A table of maximum atomic spin moment and density of states near the Fermi level for point defects in crystals that contain manganese

The following table gives 6 point defects in crystals that contain manganese together with their maximum atomic spin moment and density of states near the Fermi level, as obtained from SCAN calculations run in VASP. Before these calculations, the structures had been relaxed with another method, PBE.

```
crystal   crystal structure                                                       defect  max. spin moment of an atom (μB)  DOS within 0.4 eV of the Fermi level (states/eV per atom)
MnFe2Pt                Pmm2                                                       25% Pb                              3.71                                                      0.701
LaMn2Ge2             I4/mmm                                 La vacancy, cell of 24 atoms                              3.53                                                      0.670
MnNiGe             P6_3/mmc               25% Al, −2% biaxial strain in the (0001) plane                              3.66                                                      0.465
MnPdAs                P-62m  Pd-on-As antisite (next to 6 Mn and 3 Pd), cell of 27 atoms                              4.19                                                      0.417
CsMn2P2              I4/mmm                                                       25% Cu                              3.23                                                      0.368
Mn2ZnSe4           I4_1/amd                                   Mg-doped, cell of 28 atoms                              4.04                                                      0.343
```

At one end of the range is MnFe2Pt with 25% Pb, whose density of states near the Fermi level is highest in the table at 0.701 states/eV per atom, and at the other end is Mg-doped Mn2ZnSe4, whose density of states near the Fermi level is lowest, at 0.343 states/eV per atom. If you compare the maximum atomic spin moment with the density of states near the Fermi level crystal by crystal, no clear trend appears.